**Formation energy and mean nearest-neighbour distance of crystals that contain carbon**

The table below lists the formation energy and mean nearest-neighbour distance of 16 crystals that contain carbon, all calculated with r2SCAN in the unnamed code.

| crystal | structure | formation energy (eV/atom) | mean nearest-neighbour distance (Å) |
|---|---|---|---|
| TaGeC2 | R3m | 0.263 | 2.03 |
| Zr3HfCN3 | Amm2 | -1.760 | 2.28 |
| TaW2MoC4 | Pmm2 | -0.248 | 2.19 |
| Ta3AlC | Pm-3m | -0.161 | 2.31 |
| Hf3Ta5C8 | R-3m | -0.927 | 2.25 |
| Si3SnC2 | P3m1 | 0.533 | 1.99 |
| Si3Ge2C7 | Cm | 0.571 | 1.71 |
| VMo2SiC4 | P3m1 | 0.184 | 1.96 |
| ZrHf3Al2C2 | P3m1 | -0.793 | 2.45 |
| Si2GeC | Cm | 0.296 | 2.06 |
| Sc2Ni3Ru3C2 | P-4m2 | -0.317 | 2.12 |
| GePbCO | P3m1 | 0.413 | 2.13 |
| NbV2C | Cmcm | -0.453 | 2.25 |
| Hf2NbCN2 | P-3m1 | -1.417 | 2.26 |
| CaC2 | I4/mmm | -0.215 | 1.69 |
| ZrHfCN | P4/mmm | -1.557 | 2.30 |

The mean nearest-neighbour distance ranges from 1.69 Å for CaC2 up to 2.45 Å for ZrHf3Al2C2. There is a tendency here: the higher the formation energy, the smaller the mean nearest-neighbour distance. It does not hold for every pair. Not every pair follows this. The mean nearest-neighbour distance of GePbCO (2.13 Å) is larger than that of CaC2 (1.69 Å), even though GePbCO has a higher formation energy, 0.413 eV/atom against -0.215 eV/atom.